# A comparison of substitution energy and change in volume per atom across indium-doped crystals

For 8 indium-doped crystals, the substitution energy and change in volume per atom were calculated with PBE using VASP, and the results are gathered in the following table.

```
crystal  crystal structure                      defect  substitution energy (eV)  change in volume (%)
NaAu2          cubic Laves  In-doped, cell of 24 atoms                     0.097                   1.2
KHgSb                P-6m2  In-doped, cell of 24 atoms                     0.500                   1.2
Nb3W                 Fm-3m  In-doped, cell of 32 atoms                     0.278                   0.9
AlFe3                Fm-3m  In-doped, cell of 32 atoms                     1.788                   2.0
TiIrO4                Cmmm  In-doped, cell of 24 atoms                    -1.715                   2.4
ZnCu             CsCl type  In-doped, cell of 32 atoms                     0.523                   2.1
Si3Ge                  R-3  In-doped, cell of 32 atoms                     0.486                   1.3
MoN               P6_3/mmc  In-doped, cell of 32 atoms                     3.069                   2.0
```

The largest change in volume per atom in the table is found for In-doped TiIrO4, namely 2.4 %, and the smallest for In-doped Nb3W, namely 0.9 %. In this table, the substitution energy and the change in volume per atom do not appear to be related in any clear way. The defect energies are those of neutral defects, with atoms exchanged with the pure elements.